In the following table, 6 crystals of space group Pnc2 that contain oxygen are compared by their effective electron mass, lattice parameter b and mean nearest-neighbour distance, each value calculated with r2SCAN in VASP.

\begin{tabular}{lrrr}
\hline
crystal & electron mass (mₑ) & b (Å) & mean nearest-neighbour distance (Å) \\
\hline
ZrSnO4 & 0.58 & 4.92 & 2.0345 \\
HfSnO4 & 0.45 & 4.84 & 2.0289 \\
Sc2TaNbO8 & 1.57 & 4.53 & 1.9667 \\
GeSnO4 & 0.21 & 4.56 & 1.8941 \\
SiGeO4 & 0.34 & 4.20 & 1.7801 \\
SnSiO4 & 0.30 & 4.48 & 1.7773 \\
\hline
\end{tabular}

Among these crystals, the largest lattice parameter b belongs to ZrSnO4 (4.92 Å) and the smallest lattice parameter b to SiGeO4 (4.20 Å). In most cases, a crystal with a larger mean nearest-neighbour distance also has a larger lattice parameter b. An exception to the tendency is found in Sc2TaNbO8 and GeSnO4, where the mean nearest-neighbour distance is larger for Sc2TaNbO8 (1.9667 Å versus 1.8941 Å) while the lattice parameter b of Sc2TaNbO8 is smaller (4.53 Å versus 4.56 Å).